## Calculated shortest interatomic distance and c/a ratio of elemental crystals

For each of 15 elemental crystals, the workflow calculated the shortest interatomic distance and c/a ratio with PBEsol, using the unnamed plane-wave code. The results are collected in the following table.

```
crystal  structure  shortest distance (Å)    c/a
Li            R-3m                  3.053  7.320
Co             hcp                  2.440  1.615
Mg            R-3m                  3.167  7.361
B             R-3m                  1.667  2.563
Cd             hcp                  2.946  1.902
P             R-3m                  2.311  2.553
Zr             hcp                  3.153  1.607
Al        P6_3/mmc                  2.829  3.311
Tl             hcp                  3.408  1.597
Sc          P6_222                  3.119  2.513
La        P6_3/mmc                  3.612  3.201
Mg          P6/mmm                  2.925  0.608
Zr          P6/mmm                  2.871  0.626
Tb             hcp                  3.431  1.606
C         graphite                  1.419  2.670
```

Of the crystals in the table, Mg (R-3m) has the largest c/a ratio, at 7.361, and Mg (P6/mmm) the smallest c/a ratio, at 0.608. Sorting the table by c/a ratio does not bring the shortest interatomic distance into any recognisable order. The comparison of Co with Tb shows that nearly equal c/a ratio (1.615 against 1.606) can come with a clearly different shortest interatomic distance (2.440 Å against 3.431 Å).